**Table of elastic constant C44, elastic constant C12, elastic constant C11 and band gap for crystals with the rock-salt structure**

Calculations with PW91 in GPAW gave the elastic constant C44, elastic constant C12, elastic constant C11 and band gap shown here. The table contains 6 crystals with the rock-salt structure.

```json
[
  {"crystal": "SnSe", "C44 (GPa)": 19.0, "C12 (GPa)": 12.01, "C11 (GPa)": 127.4, "band gap (eV)": 0.00},
  {"crystal": "MgO", "C44 (GPa)": 142.7, "C12 (GPa)": 91.11, "C11 (GPa)": 273.3, "band gap (eV)": 4.56},
  {"crystal": "NaH", "C44 (GPa)": 22.6, "C12 (GPa)": 12.94, "C11 (GPa)": 43.7, "band gap (eV)": 3.82},
  {"crystal": "SnS", "C44 (GPa)": 20.5, "C12 (GPa)": 16.44, "C11 (GPa)": 134.6, "band gap (eV)": 0.00},
  {"crystal": "YSe", "C44 (GPa)": 14.6, "C12 (GPa)": 21.88, "C11 (GPa)": 195.8, "band gap (eV)": 0.00},
  {"crystal": "NaF", "C44 (GPa)": 27.2, "C12 (GPa)": 22.93, "C11 (GPa)": 98.1, "band gap (eV)": 6.24}
]
```

A higher elastic constant C44 tends to go with a larger band gap. The rule does not hold for every pair. Against the trend, the band gap of MgO is smaller than that of NaF, at 4.56 eV against 6.24 eV. This holds although the elastic constant C44 of MgO is higher, at 142.7 GPa against 27.2 GPa.